Calculated elastic constant C11, formation energy and elastic constant C12 of crystals of space group P3m1

The table below lists the elastic constant C11, formation energy and elastic constant C12 of 6 crystals of space group P3m1, which we calculate with PBE+D3(BJ) in VASP 6.6.1.

| crystal | C11 (GPa) | formation energy (eV/atom) | C12 (GPa) |
|---|---|---|---|
| Zn2BrN | 133 | −0.2198 | 55.8 |
| AgSbI4 | 33 | −0.4004 | 25.6 |
| Ga3InSe3S | 86 | −0.5458 | 24.3 |
| GaIn3Se2S2 | 74 | −0.5257 | 23.1 |
| NaInBr4 | 37 | −1.0005 | 18.4 |
| Sr2I3Br | 25 | −2.0964 | 9.8 |

The table places Zn2BrN at one end of the formation energy range, with −0.2198 eV/atom, and Sr2I3Br at the other, with −2.0964 eV/atom. Most crystals that have a higher formation energy also show a higher elastic constant C12. The tendency does not hold for GaIn3Se2S2 and Ga3InSe3S. With −0.5257 eV/atom against −0.5458 eV/atom, GaIn3Se2S2 has the higher formation energy, yet its elastic constant C12 (23.1 GPa) is lower than that of Ga3InSe3S (24.3 GPa). On average, the formation energy comes to −1.1056 eV/atom for the 3 crystals that contain bromine and to −0.4906 eV/atom for the rest.